### Numerical results for point defects in crystals that contain selenium: change in volume per atom, maximum atomic spin moment and distance to the site's neighbours

This table contains 14 point defects in crystals that contain selenium. For each, the change in volume per atom, maximum atomic spin moment and distance to the site's neighbours were calculated with PBE+D3(BJ) in GPAW.

| crystal | crystal structure | defect | change in volume (%) | max. spin moment of an atom (μB) | mean distance to neighbours (Å) |
|---|---|---|---|---|---|
| SeO2 | Pmc2_1 | P-doped, cell of 24 atoms | 5.4 | 0.24 | 2.295 |
| VW3Se4S4 | P-6m2 | 25% I | 3.2 | 0.60 | 2.827 |
| NbVSe4 | P-6m2 | Ge-doped, cell of 24 atoms | 2.3 | 0.84 | 2.654 |
| WMoSe3S | P3m1 | Sb-doped, cell of 24 atoms | 0.7 | 0.22 | 2.748 |
| VWSe4 | P-6m2 | Nb-doped, cell of 24 atoms | 0.6 | 0.84 | 2.565 |
| WMoSe4 | P-6m2 | Fe-doped, cell of 24 atoms | -0.2 | 1.93 | 2.457 |
| MoSe2 | P6_3/mmc | Fe-doped, −2% biaxial strain in the (0001) plane, cell of 24 atoms | -0.4 | 1.83 | 2.445 |
| VMoSeS3 | P3m1 | 8.33% P | -0.5 | 0.82 | 2.367 |
| Mo2SeS3 | P-6m2 | Fe-doped, cell of 36 atoms | -0.6 | 1.32 | 2.370 |
| Al4Se3S | P3m1 | Fe-doped, cell of 32 atoms | -1.2 | 2.67 | 2.387 |
| VMoSe3S | P3m1 | 8.33% P, −1% biaxial strain in the (0001) plane | -1.3 | 0.76 | 2.403 |
| Ga4Se3S | P3m1 | Fe-doped, +2% biaxial strain in the (0001) plane, cell of 32 atoms | -1.4 | 2.73 | 2.382 |
| SiSe2 | Ibam | Fe-doped, cell of 36 atoms | -1.4 | 2.92 | 2.343 |
| NbWSe2S2 | P3m1 | Cr-doped, cell of 24 atoms | -1.6 | 1.41 | 2.418 |

The maximum atomic spin moment is largest for Fe-doped SiSe2, at 2.92 μB, and smallest for Sb-doped WMoSe3S, at 0.22 μB. Crystals with a larger maximum atomic spin moment tend to have a smaller change in volume per atom. Compared with VMoSe3S with 8.33% P, Fe-doped WMoSe4 has a larger maximum atomic spin moment (1.93 μB against 0.76 μB) but a change in volume per atom that is larger (-0.2 % against -1.3 %). This pair runs against the tendency. A further exception concerns Fe-doped Al4Se3S and Cr-doped NbWSe2S2: Fe-doped Al4Se3S has the larger maximum atomic spin moment (2.67 μB against 1.41 μB), yet its change in volume per atom is larger (-1.2 % against -1.6 %). The mean maximum atomic spin moment is 0.77 μB among the 5 crystals that contain vanadium and 1.70 μB among the others.